**Maximum gap near the Fermi level, maximum shift of a host atom and outward shift of the neighbours of aluminium vacancies in crystals that contain oxygen**

The table lists the maximum gap near the Fermi level, maximum shift of a host atom and outward shift of the neighbours of 10 aluminium vacancies in crystals that contain oxygen, all calculated with PBEsol in VASP.

```
crystal    crystal structure                                      defect  max. gap near the Fermi level (eV)  max. shift of a host atom (Å)  mean outward shift of neighbours (Å)
Al2SiO5                 Cmcm                Al vacancy, cell of 47 atoms                                 5.0                            0.2                                  0.15
ScAl3O6                   R3  Al vacancy (site 2 of 3), cell of 39 atoms                                 4.8                            0.3                                  0.20
Al4SiO8                 C2/m  Al vacancy (4-fold site), cell of 25 atoms                                 4.5                            0.2                                  0.15
KAlSiO4                 P6_3                Al vacancy, cell of 41 atoms                                 4.2                            0.4                                  0.28
MgZnAl4O8              F-43m                Al vacancy, cell of 27 atoms                                 3.8                            0.2                                  0.19
ScAl2GaO6                 Cm  Al vacancy (site 1 of 2), cell of 29 atoms                                 3.5                            0.6                                  0.22
Al3InO6                   R3  Al vacancy (site 1 of 3), cell of 39 atoms                                 3.3                            0.4                                  0.20
BaLaAlO4                I4mm                Al vacancy, cell of 34 atoms                                 2.8                            0.4                                  0.20
MnAl2O4               spinel                Al vacancy, cell of 27 atoms                                 1.5                            0.3                                  0.24
AlInCdO4                Imma                Al vacancy, cell of 27 atoms                                 0.9                            0.4                                  0.34
```

As the outward shift of the neighbours goes up, the maximum gap near the Fermi level mostly goes down. Take the Al vacancy in KAlSiO4 and the Al vacancy in BaLaAlO4: the outward shift of the neighbours is larger for the Al vacancy in KAlSiO4 (0.28 Å against 0.20 Å), but the maximum gap near the Fermi level is larger (4.2 eV against 2.8 eV).

The mean maximum gap near the Fermi level is 4.6 eV for the 3 crystals that contain silicon and 2.9 eV for all the others. The Al vacancy in Al2SiO5 has the largest maximum gap near the Fermi level in the table, 5.0 eV, while the Al vacancy in AlInCdO4 has the smallest, 0.9 eV.